For 10 crystals that contain titanium, the shear modulus, formation energy and Poisson's ratio were calculated with MACE-MPA-0 using MACE, and the results are collected below.

| crystal | structure | shear modulus (GPa) | formation energy (eV/atom) | Poisson's ratio |
|---|---|---|---|---|
| Ti2CuW2 | Cm | 61.4 | 0.0730 | 0.3182 |
| Ti2CuRu | P4/mmm | 55.4 | -0.3930 | 0.3291 |
| TiCrC | P3m1 | 85.0 | -0.3931 | 0.3083 |
| Ti2AlAs | Imm2 | 48.9 | -0.5023 | 0.3408 |
| ZrHfTi2Mo2N6 | Pm | 98.9 | -1.2612 | 0.3216 |
| ZrTi2N3 | C2/m | 124.3 | -1.7121 | 0.2768 |
| TiZnO3 | Pna2_1 | 65.6 | -2.4721 | 0.2957 |
| ZrHfTiNbO8 | Pm | 46.0 | -3.2203 | 0.3491 |
| Sr2ZrTiO6 | Amm2 | 46.6 | -3.3066 | 0.3315 |
| CaLaTi2O6 | Fm-3m | 94.2 | -3.3119 | 0.2946 |

No clear link between the Poisson's ratio and the formation energy shows up in these results. The 4 crystals that contain oxygen have a mean formation energy of -3.0777 eV/atom, the others one of -0.6981 eV/atom.